## Calculated mean nearest-neighbour distance and surface energy of films with (110) faces that contain tellurium

The following table gives mean nearest-neighbour distance and surface energy for 8 films with (110) faces that contain tellurium. These are calculated values, obtained with UPET 0.3.1 at the PET-OMat-S level.

\begin{tabular}{lrrrr}
\hline
crystal & crystal structure & film & mean nearest-neighbour distance (Å) & surface energy (J/m²) \\
\hline
Cs2Te3(110) & Cmc2\_1 & 13.7 Å & 3.2175 & 0.1 \\
Na2Te(110) & antifluorite & 15.5 Å & 3.1213 & 0.3 \\
Pb6Te2SeS3(110) & P2/m & 11.5 Å & 2.8679 & 0.3 \\
MgTe2(110) & Pa-3 & 9.9 Å & 2.8295 & 0.4 \\
MnCrTe2(110) & P4/mmm & 8.6 Å & 2.8262 & 0.3 \\
CdTe(110) & zinc blende & 4.7 Å & 2.7887 & 0.2 \\
LiInTe2(110) & I-42d & 9.2 Å & 2.7509 & 0.3 \\
AlCuTe2(110) & I-42d & 6.5 Å & 2.5771 & 0.3 \\
\hline
\end{tabular}

Cs2Te3(110) shows the largest mean nearest-neighbour distance in the table, at 3.2175 Å, whilst AlCuTe2(110) shows the smallest, at 2.5771 Å. No clear trend links surface energy with mean nearest-neighbour distance across these crystals.